Crystals of space group I4/mmm that contain tin compared by elastic constant C44, formation energy and bulk modulus

For 7 crystals of space group I4/mmm that contain tin, the following table gives the elastic constant C44, formation energy and bulk modulus as calculated with MACE-MPA-0 in MACE 0.3.16.

```
crystal,C44 (GPa),formation energy (eV/atom),bulk modulus (GPa)
HoIr2Sn2,38,-0.3939,133
CuPdSn,36,-0.2823,104
CoAuSn,13,0.0618,92
InNiSn,13,-0.0965,69
ZnSn4Te5,11,-0.2656,37
Sn5Te4Se,11,-0.3241,38
Al4Sn,7,0.1032,59
```

A higher elastic constant C44 mostly goes with a higher bulk modulus here, although the trend is not strict. Not every crystal fits, though. ZnSn4Te5 has a higher elastic constant C44 than Al4Sn (11 GPa against 7 GPa), yet a lower bulk modulus (37 GPa against 59 GPa). Looking down the bulk modulus column, the largest value belongs to HoIr2Sn2 (133 GPa) and the smallest to ZnSn4Te5 (37 GPa).